Change in volume per atom and distance to the site's neighbours of phosphorus-doped crystals

Each row gives one of 11 phosphorus-doped crystals, with the change in volume per atom and distance to the site's neighbours calculated with GFN1-xTB in tblite.

```json
[
  {"crystal": "GaAlAs2", "crystal structure": "P-4m2", "defect": "P-doped, cell of 32 atoms", "change in volume (%)": -0.38, "mean distance to neighbours (Å)": 2.4035},
  {"crystal": "Si3Ge4Sn3", "crystal structure": "Cm", "defect": "P-doped, cell of 30 atoms", "change in volume (%)": -0.98, "mean distance to neighbours (Å)": 2.5693},
  {"crystal": "MoSe2", "crystal structure": "P6_3/mmc", "defect": "P-doped, cell of 24 atoms", "change in volume (%)": -1.37, "mean distance to neighbours (Å)": 2.4853},
  {"crystal": "AlAs", "crystal structure": "zinc blende", "defect": "P-doped, cell of 54 atoms", "change in volume (%)": 0.79, "mean distance to neighbours (Å)": 2.5778},
  {"crystal": "Si7Sn", "crystal structure": "I-42m", "defect": "P-doped, cell of 32 atoms", "change in volume (%)": -0.90, "mean distance to neighbours (Å)": 2.3996},
  {"crystal": "WSeS", "crystal structure": "P3m1", "defect": "P-doped, cell of 48 atoms", "change in volume (%)": -0.61, "mean distance to neighbours (Å)": 2.4509},
  {"crystal": "C", "crystal structure": "I4/mmm", "defect": "P-doped, cell of 32 atoms", "change in volume (%)": 5.25, "mean distance to neighbours (Å)": 1.7648},
  {"crystal": "Si2GeSn", "crystal structure": "R3m", "defect": "P-doped, cell of 28 atoms", "change in volume (%)": -1.07, "mean distance to neighbours (Å)": 2.5340},
  {"crystal": "Si3Ge11", "crystal structure": "R3m", "defect": "P-doped, cell of 42 atoms", "change in volume (%)": -0.03, "mean distance to neighbours (Å)": 2.5119},
  {"crystal": "WMoS4", "crystal structure": "P-6m2", "defect": "P-doped, cell of 24 atoms", "change in volume (%)": -1.64, "mean distance to neighbours (Å)": 2.4603},
  {"crystal": "W3MoSe4S4", "crystal structure": "P-6m2", "defect": "P-doped, cell of 36 atoms", "change in volume (%)": -0.92, "mean distance to neighbours (Å)": 2.4974}
]
```

The change in volume per atom and the distance to the site's neighbours vary here without a clear connection. P-doped AlAs has the largest distance to the site's neighbours in the table (2.5778 Å). The smallest belongs to P-doped C (1.7648 Å).